Calculations with PET-OMat-S in UPET give the Young's modulus and bulk modulus for the 11 crystals that contain rhenium in the table below.

| crystal | structure | Young's modulus (GPa) | bulk modulus (GPa) |
|---|---|---|---|
| CrReO4 | P-43m | 47.12 | 30.45 |
| Li12ReMoN8 | P-4m2 | 158.84 | 78.18 |
| Mn2Al6Cu3Re | C2/m | 145.78 | 133.59 |
| Mn2Re2O7 | Fd-3m | 195.90 | 165.15 |
| Fe3Pt2Re3 | Amm2 | 289.16 | 167.06 |
| AlGaNi4Re2 | C2/m | 172.51 | 209.33 |
| Th2FeReB8 | Amm2 | 399.16 | 219.53 |
| AlFe2Re | Heusler | 175.71 | 231.07 |
| ZrTiRe4 | P6_3mc | 165.28 | 251.59 |
| Mn3Pt2Re3 | Amm2 | 351.46 | 277.00 |
| TaRe2 | I4/mmm | 347.64 | 289.79 |

In most of the table, the Young's modulus grows with the bulk modulus, so that a higher bulk modulus tends to come with a higher Young's modulus. ZrTiRe4 and Fe3Pt2Re3 go against the tendency. Although the bulk modulus of ZrTiRe4 is higher (251.59 GPa versus 167.06 GPa), its Young's modulus is lower than that of Fe3Pt2Re3 (165.28 GPa versus 289.16 GPa). Of all the crystals in the table, Th2FeReB8 has the highest Young's modulus, 399.16 GPa, and CrReO4 the lowest, 47.12 GPa.